### Calculated values of effective electron mass, band gap and effective hole mass for crystals that contain nitrogen

Calculations with AM05 in VASP supply the effective electron mass, band gap and effective hole mass of 18 crystals that contain nitrogen, and the table collects the results. It should be kept in mind that the geometries come from a prior relaxation with PBEsol.

| crystal | electron mass (mₑ) | band gap (eV) | hole mass (mₑ) |
|---|---|---|---|
| Hf3Si3N8 (R3) | 1.009 | 2.731 | 1.53 |
| ScAl2GaN4 (P3m1) | 0.921 | 2.880 | 0.79 |
| ScAl2N3 (P6_3mc) | 0.864 | 3.198 | 2.02 |
| ScAl2N3 (P3m1) | 0.836 | 2.963 | 1.89 |
| Sc4InN5 (I4/m) | 0.558 | 0.890 | 0.44 |
| ZrHfSiN4 (I2_12_12_1) | 0.532 | 1.360 | 0.99 |
| Al2BN3 (P6_3mc) | 0.502 | 4.257 | 0.80 |
| Mg2Ge2N3Cl3 (R3) | 0.396 | 1.907 | 1.37 |
| Al2GaBN4 (P3m1) | 0.387 | 3.305 | 0.72 |
| MgZnSi2N4 (Pc) | 0.353 | 3.583 | 1.14 |
| YScGaInN4 (R3m) | 0.342 | 0.930 | 0.62 |
| AlGa2BN4 (Cm) | 0.330 | 2.851 | 0.72 |
| Y2ScGaN4 (R-3m) | 0.301 | 0.495 | 0.56 |
| ScGaIn2N4 (R-3m) | 0.289 | 1.173 | 0.45 |
| Al2GaN3 (P6_3mc) | 0.265 | 3.240 | 0.81 |
| YSc2InN4 (P2/m) | 0.264 | 0.689 | 0.40 |
| Al2InN3 (P6_3mc) | 0.217 | 1.327 | 0.74 |
| HgN2 (C2/m) | 0.166 | 0.702 | 0.49 |

The effective hole mass ranges from 0.40 mₑ for YSc2InN4 up to 2.02 mₑ for ScAl2N3 (P6_3mc), so these two crystals mark the smallest and the largest effective hole mass in the table. Crystals with a larger effective hole mass tend to have a larger band gap as well, although this is a tendency rather than a strict rule. A counterexample is provided by Mg2Ge2N3Cl3, whose effective hole mass of 1.37 mₑ is larger than the 0.72 mₑ of Al2GaBN4, while its band gap (1.907 eV) is nevertheless smaller than the 3.305 eV of Al2GaBN4.

Band gaps calculated with AM05 are usually smaller than the measured ones.